**Calculated change in volume per atom, maximum atomic spin moment and distance to the site's neighbours of lutetium-doped crystals that contain oxygen**

We calculate the change in volume per atom, maximum atomic spin moment and distance to the site's neighbours of 8 lutetium-doped crystals that contain oxygen with r2SCAN, using the unnamed code, and collect the results in the table below.

```
crystal,crystal structure,defect,change in volume (%),max. spin moment of an atom (μB),mean distance to neighbours (Å)
VO2,P4_2/mnm,"Lu-doped, cell of 24 atoms",4.635,0.94,2.16
LiNbO3,R3c,"Lu-doped, cell of 40 atoms",2.516,0.74,2.18
WO3,P4/nmm,"Lu-doped, cell of 32 atoms",4.694,1.17,2.11
TiO2,I4_1/amd,"Lu-doped, cell of 30 atoms",3.748,0.16,2.15
MgO2,Pa-3,"Lu-doped, cell of 48 atoms",2.498,0.08,2.20
Sr3V2O8,R-3m,"Lu-doped, cell of 26 atoms",-2.436,0.73,2.64
MoO3,P2_1/c,"Lu-doped, cell of 32 atoms",6.148,0.82,2.15
Ba3MoO6,C2/m,"Lu-doped, cell of 40 atoms",-2.784,0.29,2.24
```

With 6.148 %, Lu-doped MoO3 tops the table in change in volume per atom, and Lu-doped Ba3MoO6 comes last with -2.784 %. The distance to the site's neighbours mostly decreases as the change in volume per atom increases: a larger change in volume per atom usually comes with a smaller distance to the site's neighbours. Lu-doped VO2 departs from this trend: its change in volume per atom is larger than that of Lu-doped TiO2 (4.635 % against 3.748 %), yet its distance to the site's neighbours is larger (2.16 Å against 2.15 Å).